## Maximum atomic spin moments of crystals of two elements

This entry gives maximum atomic spin moments for 19 crystals of two elements. The values come from revTPSS calculations in VASP. Before these calculations, all structures had been relaxed with PBEsol. Mean atomic mass does not depend on the calculations. The formula fixes it.

| crystal | mean atomic mass (u) | max. spin moment of an atom (μB) |
|---|---|---|
| CoPt (P4/mmm) | 127.0 | 1.65 |
| CoSe2 (Pa-3) | 72.3 | 0.79 |
| NiPd (R-3m) | 82.6 | 0.81 |
| Mn2Te3 (R-3c) | 98.5 | 2.90 |
| CoCu (P3m1) | 61.2 | 1.62 |
| CrSb2 (Pnn2) | 98.5 | 2.61 |
| FePt3 (R-3m) | 160.3 | 2.96 |
| Mn2Sb (P4/nmm) | 77.2 | 3.07 |
| Mn2S3 (R-3c) | 41.2 | 2.29 |
| Ta2Co (antifluorite) | 140.3 | 0.71 |
| VFe2 (CdI2 type) | 54.2 | 1.16 |
| CoPd (WC type) | 82.7 | 1.93 |
| MnAs (NiAs type) | 64.9 | 2.81 |
| CoNi4 (I4/m) | 58.7 | 1.75 |
| LuNi5 (P6/mmm) | 78.1 | 0.38 |
| CoNi (Fd-3m) | 58.8 | 1.64 |
| V2O3 (R-3c) | 30.0 | 1.06 |
| Co6Ir (R-3) | 78.0 | 1.68 |
| Mn2Se3 (R-3c) | 69.4 | 2.86 |

The maximum atomic spin moment of Mn2Sb is 3.07 μB, the largest here. The maximum atomic spin moment of LuNi5 is 0.38 μB, the smallest here. Sorting by maximum atomic spin moment does not put the mean atomic mass in any clear order.